## Calculated extinction coefficient at 193 nm, refractive index at 193 nm, onset of strong absorption and reflectance at 589 nm across crystals of three elements

For 11 crystals of three elements, the table gives the extinction coefficient at 193 nm, refractive index at 193 nm, onset of strong absorption and reflectance at 589 nm that VASP 6.6.1 yields at the r2SCAN (shifted to the DSH gap) level.

| crystal | structure | extinction coefficient at 193 nm | refractive index at 193 nm | onset of absorption above 10 per μm (eV) | reflectance at 589 nm (%) |
|---|---|---|---|---|---|
| TlSbF8 | Amm2 | 0.031 | 1.640 | 7.18 | 3.5 |
| TaTlF8 | Amm2 | 0.000 | 1.678 | 7.66 | 4.4 |
| CaHF | half-Heusler | 0.000 | 1.687 | 8.48 | 4.5 |
| NbTlF8 | Amm2 | 0.000 | 1.711 | 7.64 | 4.7 |
| CaHF | P-43m | 0.005 | 1.961 | 6.60 | 5.0 |
| CaHF | P4_222 | 0.111 | 1.967 | 6.50 | 5.0 |
| CaHF | P4/nmm | 0.030 | 1.921 | 6.88 | 5.1 |
| VTlF8 | Amm2 | 0.000 | 1.896 | 7.30 | 5.4 |
| YAlO3 | cubic perovskite | 0.006 | 2.293 | 7.24 | 10.0 |
| Al2TeS2 | I4_1md | 1.351 | 3.101 | 4.26 | 16.1 |
| Ga2TeS2 | I4_1md | 1.917 | 2.578 | 3.82 | 18.3 |

Crystals with a higher refractive index at 193 nm mostly have a higher reflectance at 589 nm as well. CaHF (P4_222) and VTlF8 run against this tendency: CaHF (P4_222) has the higher refractive index at 193 nm of the two (1.967 against 1.896), yet its reflectance at 589 nm, 5.0 %, is lower than that of VTlF8, 5.4 %. Along the series VTlF8 1.896, NbTlF8 1.711, TaTlF8 1.678, the refractive index at 193 nm falls at each step down the group. Splitting the table, we find a mean refractive index at 193 nm of 1.808 for the 8 crystals that contain fluorine and of 2.657 for all others.